### Table: volume per atom, density of states near the Fermi level and minimum optical phonon frequency of crystals of space group C2/m

This table holds volume per atom, density of states near the Fermi level and minimum optical phonon frequency of 7 crystals of space group C2/m, each computed with PBEsol using SIESTA.

| crystal | volume per atom (Å³) | DOS within 0.2 eV of the Fermi level (states/eV per atom) | min. optical phonon at Γ (cm⁻¹) |
|---|---|---|---|
| Al5In | 17.71 | 0.4 | 77 |
| CoNi3 | 10.41 | 1.2 | 136 |
| Na2GePbS4 | 21.57 | 0.4 | 62 |
| Au3Hg2 | 17.78 | 0.3 | 68 |
| In2Au3 | 19.31 | 0.3 | 64 |
| Ba2PbBiS6 | 28.01 | 0.6 | −69 |
| WAs2 | 17.03 | 0.4 | 115 |

Sorting by volume per atom gives exactly the reverse of the order by minimum optical phonon frequency, without exception. Where the table gives a negative frequency, the mode is imaginary. This form of the structure is thus not stable.